Listed below are the band gap and mean nearest-neighbour distance of 12 films with (110) faces that contain chlorine, as calculated with PBE in GPAW.

```
crystal         crystal structure                               film  band gap (eV)  mean nearest-neighbour distance (Å)
NaLiCl2(110)                    –             8 Å, Li at the surface            4.5                                 2.53
CsTlBrCl(110)                P4mm                             10.3 Å            3.1                                 3.16
KCl(110)                rock salt                             20.3 Å            4.4                                 3.14
RbKCl2(110)                     –             9 Å, Rb at the surface            4.3                                 3.15
CsKSnCl6(110)               F-43m                             11.1 Å            2.7                                 2.70
Rb2KCl3(110)                    –             8 Å, Rb at the surface            4.1                                 3.31
LiCl(110)               rock salt                              9.1 Å            5.0                                 2.46
KNaCl2(110)                     –              8 Å, K at the surface            4.4                                 2.85
NaCl(110)               rock salt                             16.1 Å            4.3                                 2.78
CuCl(110)             zinc blende                              3.8 Å            1.4                                 2.25
Ge5Sn5Cl4(110)                  –  11 Å, H-capped, Cl at the surface            0.0                                 2.44
CaCl2(110)               fluorite                              9.4 Å            4.6                                 2.76
```

The largest band gap in the table belongs to LiCl(110), with 5.0 eV, and the smallest to Ge5Sn5Cl4(110), with 0.0 eV. There is no clear connection between the band gap and the mean nearest-neighbour distance of these crystals.